### Crystals of space group Cmmm that contain oxygen: bulk modulus, Poisson's ratio and Young's modulus

This table covers 17 crystals of space group Cmmm that contain oxygen. It gives their bulk modulus, Poisson's ratio and Young's modulus, calculated with MACE-MPA-0. The program was MACE 0.3.16.

\begin{tabular}{lrrr}
\hline
crystal & bulk modulus (GPa) & Poisson's ratio & Young's modulus (GPa) \\
\hline
SiGeO4 & 245.8 & 0.223 & 408.40 \\
HfSiO4 & 230.3 & 0.263 & 327.76 \\
Hf3NbO8 & 265.8 & 0.325 & 279.60 \\
HfGeO4 & 194.7 & 0.273 & 265.44 \\
GeSnO4 & 189.8 & 0.270 & 262.18 \\
HfSnO4 & 186.8 & 0.287 & 238.77 \\
WMo2O9 & 153.4 & 0.253 & 227.21 \\
TiTa2NbO8 & 233.6 & 0.342 & 220.92 \\
VGaO4 & 173.7 & 0.296 & 212.76 \\
NaLaZr2O6 & 148.9 & 0.269 & 206.81 \\
TiNbIr2O8 & 222.5 & 0.352 & 198.13 \\
CaZr2PbO6 & 150.3 & 0.284 & 194.38 \\
TaNbO4 & 227.2 & 0.361 & 188.68 \\
Ba2SrZr2SnO9 & 143.9 & 0.285 & 185.78 \\
NbMnO4 & 157.2 & 0.316 & 174.04 \\
BaSrLi8B4O12 & 65.7 & 0.303 & 77.63 \\
Bi4TeSO4 & 87.6 & 0.391 & 57.38 \\
\hline
\end{tabular}

SiGeO4 has the highest Young's modulus in the table, 408.40 GPa. Bi4TeSO4 has the lowest Young's modulus, 57.38 GPa. In most cases a higher bulk modulus goes with a higher Young's modulus. This is a tendency, not a law. Compare TaNbO4 and WMo2O9. The bulk modulus of TaNbO4 is higher: 227.2 GPa against 153.4 GPa. But its Young's modulus is lower: 188.68 GPa against 227.21 GPa. Series: HfSiO4 327.76 GPa, HfGeO4 265.44 GPa, HfSnO4 238.77 GPa. One element is replaced by the next one down its group. Each time the Young's modulus drops. For the 3 crystals that contain germanium, the Young's modulus averages 312.01 GPa. The remaining crystals average 199.28 GPa.

Some of these crystals exist only as calculations. Whether all of them can be made is not shown here.